### Computed densities for crystals that contain antimony

Calculations with vdW-DF-cx, carried out in SIESTA 5.4.2, provide the densities of the 17 crystals that contain antimony listed in the table below. Unlike the other columns, the mean atomic mass is not calculated but is determined by the formula alone.

\begin{tabular}{lrr}
\hline
crystal & mean atomic mass (u) & density (g/cm³) \\
\hline
HgSb3 (I4/mmm) & 141.5 & 9.01 \\
Cu2AgSb (P-6m2) & 89.2 & 8.25 \\
MnNiSb (half-Heusler) & 78.5 & 7.76 \\
InSb (rock salt) & 118.3 & 6.96 \\
NbSbBr (P3m1) & 98.2 & 6.84 \\
InSbTe3 (C2/m) & 123.9 & 6.55 \\
AlTlSb2 (P-4m2) & 118.7 & 5.87 \\
BiSbS3 (R3m) & 85.4 & 5.69 \\
AlIn2TlSb4 (P-4m2) & 118.5 & 5.69 \\
In5Sb3As2 (R3m) & 108.9 & 5.49 \\
BaPbBiSbS6 (Cm) & 86.8 & 5.39 \\
GaSb (wurtzite) & 95.7 & 5.37 \\
Ba2BiSbS6 (C2/m) & 79.8 & 4.83 \\
AlBSbN (Cm) & 43.4 & 4.54 \\
Al5Sb3As2 (R3m) & 65.0 & 3.96 \\
Mg3Sb2As4 (P-43m) & 68.5 & 3.95 \\
Al3SbAs2 (P3m1) & 58.8 & 3.82 \\
\hline
\end{tabular}

Of the crystals in the table, HgSb3 has the highest density (9.01 g/cm³) and Al3SbAs2 the lowest (3.82 g/cm³). Crystals with a higher mean atomic mass tend to have a higher density as well, although the relation is not strict. In5Sb3As2 departs from this tendency: its mean atomic mass is higher than that of MnNiSb (108.9 u against 78.5 u), yet its density is lower (5.49 g/cm³ against 7.76 g/cm³). Despite having heavier atoms, In5Sb3As2 is less dense than MnNiSb. Density being the ratio of mean atomic mass to volume per atom, the explanation lies in the volumes: each atom of In5Sb3As2 takes up 32.96 Å³, while each atom of MnNiSb takes up 16.78 Å³. Among the 4 crystals that contain arsenic, the density averages 4.30 g/cm³, whereas the remaining crystals average 6.37 g/cm³. Although the mean atomic mass of MnNiSb (78.5 u) is close to that of Ba2BiSbS6 (79.8 u), the two differ markedly in density, with 7.76 g/cm³ and 4.83 g/cm³.